The table lists the minimum optical phonon frequency and elastic constant C44 of 6 crystals of space group P4mm that contain selenium, calculated with PET-OMAD-S in UPET.

| crystal | min. optical phonon at Γ (cm⁻¹) | C44 (GPa) |
|---|---|---|
| Cu2Ag2TeSe | 31 | 1 |
| Li2Cu2TeSe | 42 | 18 |
| Cu3Se2 | 70 | 18 |
| Ti2Ge2SeS | 111 | 64 |
| Zr2Ge2SeS | 108 | 65 |
| Hf2Ge2SeS | 87 | 69 |

The minimum optical phonon frequency ranged from 31 cm⁻¹ for Cu2Ag2TeSe to 111 cm⁻¹ for Ti2Ge2SeS. A tendency was seen for the minimum optical phonon frequency to be higher in crystals with a higher elastic constant C44. For Hf2Ge2SeS and Ti2Ge2SeS, the relation was reversed: Hf2Ge2SeS had the higher elastic constant C44 (69 GPa, compared with 64 GPa), yet its minimum optical phonon frequency (87 cm⁻¹) was lower than that of Ti2Ge2SeS (111 cm⁻¹).